# Table of formation energy, elastic constant C33 and elastic constant C13 for crystals that contain tin

The table below lists the formation energy, elastic constant C33 and elastic constant C13 of 15 crystals that contain tin, which we calculate with PET-MAD-S 1.6 in UPET 0.3.1.

```
crystal              formation energy (eV/atom)  C33 (GPa)  C13 (GPa)
Ge2SnPb5C4 (P3m1)                          1.04      55.44      11.54
SiSnC (P3m1)                               0.48     243.57      50.44
Al5GeSn2 (P3m1)                            0.21     101.93      40.99
Ge3Sn3N8 (R-3m)                            0.04     455.84      85.92
CuAuSn (R-3m)                              0.02     130.70      69.80
CuAuPd2Sn (P3m1)                          −0.11     215.53      79.11
Ge2Sn2Se3S (R-3m)                         −0.26      83.87      43.11
HgSnPb2Te4 (P4/mmm)                       −0.33      65.34      18.12
SnPb6Te7 (R-3m)                           −0.49      52.03      31.71
Sn2Pb3Se3S2 (R-3m)                        −0.58      71.21      40.48
Si4GeSnN8 (R3m)                           −0.64     609.12      88.82
PdSnBr6 (R-3)                             −0.65      59.53      18.60
ZrSi3GeSnN8 (R3m)                         −0.67     465.25     112.36
Sc2AgSnN4 (P-6m2)                         −0.70     233.54     112.37
CsRbSnF6 (P3m1)                           −3.02      44.30      16.37
```

For elastic constant C33, the values run between 44.30 GPa for CsRbSnF6 and 609.12 GPa for Si4GeSnN8. The table shows a tendency for elastic constant C33 and elastic constant C13 to rise together. Compare SiSnC with CuAuPd2Sn: SiSnC has the higher elastic constant C33, 243.57 GPa against 215.53 GPa, while its elastic constant C13 of 50.44 GPa is lower than the 79.11 GPa of CuAuPd2Sn.